**The defect formation energy, maximum shift of a host atom, outward shift of the neighbours and density of states near the Fermi level of point defects in crystals that contain hafnium**

The calculations cover 12 point defects in crystals that contain hafnium. They were run with r2SCAN in the unnamed plane-wave code. The table collects the resulting defect formation energy, maximum shift of a host atom, outward shift of the neighbours and density of states near the Fermi level.

| crystal | crystal structure | defect | defect formation energy (eV) | max. shift of a host atom (Å) | mean outward shift of neighbours (Å) | DOS within 0.4 eV of the Fermi level (states/eV per atom) |
|---|---|---|---|---|---|---|
| ScHf6N8 | Fm-3m | Hf vacancy, cell of 29 atoms | 5.11 | 0.150 | 0.1 | 0.088 |
| Hf3CN2 | Immm | Hf vacancy (site 2 of 2), cell of 29 atoms | 3.54 | 0.138 | 0.1 | 0.200 |
| HfTa2C3 | Immm | Ta vacancy, cell of 29 atoms | 4.96 | 0.133 | 0.1 | 0.218 |
| HfZn2 | cubic Laves | Hf-on-Zn antisite, cell of 24 atoms | 1.58 | 0.095 | 0.1 | 0.848 |
| Zr3HfN4 | C2/m | Zr vacancy (site 1 of 3), cell of 31 atoms | 2.27 | 0.119 | 0.1 | 0.237 |
| ZrHfAl4C5 | R3m | Al vacancy (site 1 of 4), cell of 32 atoms | 6.70 | 0.137 | 0.1 | 0.248 |
| HfTaNb4N6 | Amm2 | N vacancy (next to 5 Nb and 1 Ta), cell of 23 atoms | 2.97 | 0.046 | 0.0 | 0.310 |
| HfMoN2 | P-6m2 | Hf vacancy, cell of 31 atoms | 3.24 | 0.155 | 0.0 | 0.501 |
| ZrHf | WC type | Hf vacancy, cell of 35 atoms | 2.48 | 0.034 | 0.0 | 0.898 |
| HfPd3 | P6_3/mmc | Hf vacancy (site 1 of 2), cell of 31 atoms | 4.64 | 0.166 | 0.0 | 0.401 |
| ZrHfN | Pmn2_1 | Hf-on-Zr antisite, cell of 24 atoms | 0.07 | 0.027 | 0.0 | 0.410 |
| Hf3W3C5 | Cm | W-on-Hf antisite (site 2 of 2), cell of 33 atoms | 2.64 | 0.081 | 0.0 | 0.347 |

Crystals with a higher defect formation energy mostly have a larger maximum shift of a host atom as well. This is a tendency, not a strict rule. An exception appears with the Ta vacancy in HfTa2C3 and the Hf vacancy in HfMoN2. Of the two, the Ta vacancy in HfTa2C3 has the higher defect formation energy: 4.96 eV versus 3.24 eV. Its maximum shift of a host atom, however, is smaller: 0.133 Å versus 0.155 Å. The 4 crystals that contain carbon have a mean defect formation energy of 4.46 eV. The others have a mean of 2.79 eV.